Comparing films with (110) faces that contain sulfur by mean nearest-neighbour distance, ionisation energy and electron affinity

For each of 8 films with (110) faces that contain sulfur, the table gives the mean nearest-neighbour distance, ionisation energy and electron affinity, computed with PBE using the CP2K code.

```
crystal	crystal structure	film	mean nearest-neighbour distance (Å)	ionisation energy (eV)	electron affinity (eV)
TiSnS4(110)	Imma	10.2 Å	2.405	6.4	5.6
HfSnS4(110)	Imma	10.4 Å	2.478	6.3	5.4
AgGaS2(110)	I-42d	4.1 Å	2.292	6.2	3.8
AlCuS2(110)	I-42d	3.8 Å	2.222	5.8	3.1
Hg3Te2S(110)	–	14 Å, S at the surface	2.726	5.2	5.2
PbS(110)	rock salt	12.7 Å	2.800	4.5	3.4
BaS(110)	rock salt	15.7 Å	3.149	3.7	1.8
YPbPS(110)	P4/mmm	8.7 Å	2.826	3.3	3.1
```

- No crystal in the table has a mean nearest-neighbour distance above that of BaS(110), which comes to 3.149 Å, and none falls below that of AlCuS2(110), at 2.222 Å.
- The ionisation energy and the mean nearest-neighbour distance pull in opposite directions for most of these crystals, a higher ionisation energy generally coming with a smaller mean nearest-neighbour distance.
- One pair that breaks the pattern is TiSnS4(110) and AlCuS2(110). Although TiSnS4(110) has a higher ionisation energy (6.4 eV, compared with 5.8 eV for AlCuS2(110)), its mean nearest-neighbour distance is larger (2.405 Å, compared with 2.222 Å).